The data cover 8 crystals of two elements. Their elastic constant C33, Young's modulus, elastic constant C13 and transverse speed of sound were computed in VASP at the PW91 level.

| crystal | structure | C33 (GPa) | Young's modulus (GPa) | C13 (GPa) | transverse speed of sound (km/s) |
|---|---|---|---|---|---|
| GeTe | R3m | 37.1 | 57.59 | 18.7 | 2.0 |
| Bi5Sb3 | R3m | 34.4 | 42.40 | 20.6 | 1.4 |
| SiSn5 | P-3m1 | 76.9 | 54.76 | 21.5 | 2.1 |
| GaAs | wurtzite | 139.4 | 98.57 | 23.2 | 2.8 |
| SiGe5 | P-3m1 | 133.3 | 109.36 | 24.9 | 3.1 |
| AlAs | wurtzite | 142.7 | 97.92 | 31.6 | 3.3 |
| ScSe | NiAs type | 145.5 | 122.26 | 67.5 | 3.1 |
| InN | wurtzite | 206.6 | 138.01 | 76.7 | 2.8 |

The largest value of the Young's modulus is 138.01 GPa, for InN. The smallest is 42.40 GPa, for Bi5Sb3. A higher elastic constant C33 tends to go with a higher Young's modulus. The rule does not hold for every pair. AlAs and SiGe5 go against this tendency. AlAs has the higher elastic constant C33 of the two (142.7 GPa against 133.3 GPa). Yet its Young's modulus is lower (97.92 GPa against 109.36 GPa).